Table of density, mean nearest-neighbour distance and formation energy for crystals of space group Cmm2 that contain tin

For 9 crystals of space group Cmm2 that contain tin, the table gives the density, mean nearest-neighbour distance and formation energy as we calculate them with PBE, using VASP. The mean atomic mass does not come from the calculations: it follows from the formula.

| crystal | mean atomic mass (u) | density (g/cm³) | mean nearest-neighbour distance (Å) | formation energy (eV/atom) |
|---|---|---|---|---|
| SiGe2SnO8 | 35 | 5.82 | 1.868 | −1.8040 |
| HfGeSn2O8 | 51 | 7.15 | 2.000 | −2.0903 |
| SiGe2Sn3C2 | 69 | 5.63 | 2.182 | 0.5466 |
| Si5Sn2C | 49 | 3.90 | 2.224 | 0.3513 |
| Si5GeSn2 | 56 | 3.85 | 2.463 | 0.1150 |
| Si5Sn2Pb | 73 | 4.63 | 2.508 | 0.2399 |
| Zn2CdSnTe2Se2 | 97 | 5.18 | 2.651 | −0.3990 |
| YNbV5Sn6 | 88 | 7.64 | 2.822 | −0.2335 |
| YNb5VSn6 | 101 | 7.98 | 2.907 | −0.2929 |

We see mean nearest-neighbour distance and mean atomic mass move together in most rows: a crystal with a larger mean nearest-neighbour distance usually has a higher mean atomic mass. Si5Sn2C and HfGeSn2O8 go against this tendency. The mean nearest-neighbour distance of Si5Sn2C is larger (2.224 Å against 2.000 Å), yet its mean atomic mass is lower (49 u against 51 u). SiGe2SnO8 gives the smallest mean nearest-neighbour distance we find in this table, 1.868 Å, while YNb5VSn6 gives the largest mean nearest-neighbour distance, 2.907 Å.